## Computed ionisation energy and minimum direct gap for a set of films that contain silicon

This table collects the ionisation energy and minimum direct gap of 17 films that contain silicon. The values come from HSE06@PBE calculations carried out in GPAW. The geometries come from an earlier relaxation with LDA.

\begin{tabular}{lrrrr}
\hline
crystal & crystal structure & film & ionisation energy (eV) & minimum direct gap (eV) \\
\hline
Si5Se2O8(001) & – & 9 Å, Se at the surface & 7.207 & 3.52 \\
Si2N2O(110) & – & 14 Å, N at the surface & 7.677 & 5.48 \\
Si3N4(0001) & P6\_3/m & 7.2 Å & 6.614 & 3.32 \\
SiC(10-10) & P6\_3mc & 10.7 Å, H-capped & 5.613 & 3.59 \\
SiGe3(10-10) & P6\_3mc & 13.6 Å, H-capped & 4.678 & 1.34 \\
Si2Ge3Sn(010) & Imm2 & 18.0 Å, H-capped & 4.426 & 1.06 \\
SiGeN2O(010) & Cc & 8.4 Å & 7.463 & 3.78 \\
Si5S2O8(001) & – & 9 Å, S at the surface & 7.882 & 4.26 \\
SiSn(0001) & R-3m & 20.6 Å, H-capped & 4.772 & 1.13 \\
In2Si2O7(110) & C2/m & 5.1 Å & 8.643 & 4.25 \\
ZrSiO4(110) & I4\_1/amd & 4.6 Å & 9.014 & 6.02 \\
SiGe4(100) & C2/m & 17.1 Å, H-capped & 4.731 & 1.49 \\
HfSiO4(010) & Cmmm & 6.5 Å & 8.621 & 4.08 \\
ZnSiN2(11-20) & R3m & 7.6 Å & 6.392 & 2.57 \\
SiGe(001) & Pmma & 5.5 Å, H-capped & 5.636 & 2.62 \\
Si15P2N18(0001) & – & 7 Å, P at the surface & 6.707 & 3.05 \\
SiO2(110) & P4\_12\_12 & 10.5 Å & 7.314 & 4.47 \\
\hline
\end{tabular}

ZrSiO4(110) shows the largest minimum direct gap of the set, 6.02 eV, and Si2Ge3Sn(010) the smallest, 1.06 eV. Crystals with a higher ionisation energy tend to have a larger minimum direct gap as well. The trend does not hold for In2Si2O7(110) against Si2N2O(110). Although In2Si2O7(110) has a higher ionisation energy, 8.643 eV compared with 7.677 eV, its minimum direct gap of 4.25 eV is smaller than the 5.48 eV of Si2N2O(110). HfSiO4(010) and SiO2(110) form a further exception. Although HfSiO4(010) has a higher ionisation energy (8.621 eV, compared with 7.314 eV for SiO2(110)), its minimum direct gap is smaller: 4.08 eV, compared with 4.47 eV.